# Calculated ionisation energy, electron affinity and minimum direct gap of films that contain oxygen

For 13 films that contain oxygen, the ionisation energy, electron affinity and minimum direct gap were calculated with LDA using CP2K 2026.2 and are given below. Prior to these calculations, the structures were relaxed with PBE.

| crystal | crystal structure | film | ionisation energy (eV) | electron affinity (eV) | minimum direct gap (eV) |
|---|---|---|---|---|---|
| MgTi2O5(001) | Cmcm | 15.2 Å | 6.4 | 4.4 | 2.452 |
| TiO2(001) | C2/m | 19.0 Å | 7.3 | 4.9 | 2.636 |
| LaInCu2O4(010) | C2/m | 5.5 Å | 4.3 | 3.4 | 0.996 |
| MgZnO2(11-20) | R3m | 8.2 Å | 5.8 | 4.1 | 1.859 |
| La2O3(0001) | P-3m1 | 12.4 Å | 5.9 | 2.0 | 4.010 |
| Na4ZrCO6(100) | C2 | 14.0 Å | 4.6 | 1.8 | 3.038 |
| Cs6IClO2(11-20) | P-6m2 | 16.2 Å | 2.4 | 1.4 | 1.004 |
| SnSiO4(110) | I4_1/amd | 4.6 Å | 8.3 | 6.7 | 1.517 |
| KIO4(001) | I4_1/a | 6.5 Å | 7.8 | 5.1 | 2.761 |
| ZrTiO4(100) | I-4m2 | 3.9 Å | 7.6 | 4.2 | 3.760 |
| KLaTi2O6(100) | I-42m | 5.5 Å | 5.2 | 2.3 | 2.981 |
| ScInO3(100) | C2/m | 5.8 Å | 6.9 | 4.5 | 2.696 |
| In2O3(0001) | R-3c | 9.8 Å | 6.9 | 5.7 | 1.223 |

A higher ionisation energy is in general accompanied by a larger electron affinity. One departure is seen for ZrTiO4(100), whose ionisation energy of 7.6 eV is higher than the 6.9 eV of In2O3(0001), while its electron affinity of 4.2 eV is smaller than the 5.7 eV of In2O3(0001). A similar exception is presented by La2O3(0001) in comparison with LaInCu2O4(010). Although a higher ionisation energy is computed for La2O3(0001) (5.9 eV, against 4.3 eV for LaInCu2O4(010)), an electron affinity of 2.0 eV is obtained, which is smaller than the value of 3.4 eV for LaInCu2O4(010). With 6.7 eV, the electron affinity of SnSiO4(110) is the largest in the table. That of Cs6IClO2(11-20), 1.4 eV, is the smallest. A mean electron affinity of 2.6 eV is found for the 3 crystals that contain lanthanum. The others average 4.3 eV.